# Calculated mean nearest-neighbour distance and density for crystals that contain scandium

This table covers mean nearest-neighbour distance and density for 11 crystals that contain scandium. The numbers come from calculations. They were run in SIESTA with PW91. The atomic mass values are not results of the calculations. They follow from the composition in the formula.

```
crystal	structure	mean atomic mass (u)	mean nearest-neighbour distance (Å)	density (g/cm³)
ScTaIn2As2	F222	100.9	2.838	8.4
Sc3InB	Pm-3m	52.1	2.535	4.2
YSc2N3	P-3m1	36.8	2.310	4.9
KScHf2O6	Pmm2	53.7	2.076	6.2
ScGa2B3As6	P3m1	55.5	2.255	4.8
SrSc2PbO6	P4/mmm	48.1	2.237	5.6
YScN2	C2/m	40.5	2.303	5.1
Sc2V	P-6m2	47.0	2.857	3.9
ScH2	fluorite	15.7	2.066	2.9
Ba2ScTaO6	P4/mmm	59.7	2.199	6.9
LiScHf2O6	Pmm2	50.5	2.016	6.0
```

- Sc2V has the largest mean nearest-neighbour distance in the table, at 2.857 Å. LiScHf2O6 has the smallest, at 2.016 Å.
- Compare the mean nearest-neighbour distance with the density. No clear pattern appears.
- ScTaIn2As2 and Sc2V are close in mean nearest-neighbour distance, with 2.838 Å and 2.857 Å. They differ clearly in density. The values are 8.4 g/cm³ and 3.9 g/cm³.